In the table below are the volume per atom and lattice parameter c of 6 crystals of space group P4/nmm. These values were not taken from elsewhere but calculated by us with BEEF-vdW in VASP.

```
crystal   volume per atom (Å³)  c (Å)
NiPdGe                  14.133  6.344
FeCoPtMo                13.665  7.545
TaWGe                   16.698  7.019
LaMnGe                  21.622  7.594
TaVGe                   15.431  7.104
TiTa                    17.779  6.477
```

The volume per atom and the lattice parameter c do not appear to be connected in any clear way for these crystals. Of all the entries, LaMnGe shows the largest lattice parameter c, namely 7.594 Å, and NiPdGe the smallest, namely 6.344 Å.